Calculated surface energy, ionisation energy and minimum direct gap of films with (010) faces

This table holds calculated surface energy, ionisation energy and minimum direct gap of 8 films with (010) faces. Method: PBE, program: VASP 6.6.1.

| crystal | crystal structure | film | surface energy (J/m²) | ionisation energy (eV) | minimum direct gap (eV) |
|---|---|---|---|---|---|
| Li2AgBr3(010) | C2/m | 6.0 Å | 0.233 | 6.06 | 2.87 |
| ZnCd3Te2Se2(010) | Cm | 6.6 Å | 0.227 | 5.44 | 1.49 |
| Bi4PClO4(010) | C2/m | 7.8 Å | 0.451 | 4.53 | 1.13 |
| BaSeS(010) | Cc | 9.9 Å | 0.496 | 4.37 | 1.25 |
| Si3GeC4(010) | Cm | 7.1 Å | 0.949 | 4.97 | 0.36 |
| Al2O3(010) | Pnnm | 9.7 Å | 1.566 | 7.41 | 3.18 |
| HfO2(010) | Pca2_1 | 10.1 Å | 1.780 | 7.06 | 3.59 |
| KYC4(010) | C2/m | 5.8 Å | 0.672 | 5.46 | 2.42 |

- The ionisation energy and the minimum direct gap tend to rise together: a higher ionisation energy mostly comes with a larger minimum direct gap.
- The trend fails for Si3GeC4(010) against BaSeS(010). Ionisation energy: 4.97 eV and 4.37 eV. Minimum direct gap: 0.36 eV and 1.25 eV. So Si3GeC4(010) has the higher ionisation energy, yet its minimum direct gap is smaller.
- HfO2(010) has the largest minimum direct gap in the table, 3.59 eV, and Si3GeC4(010) the smallest, 0.36 eV.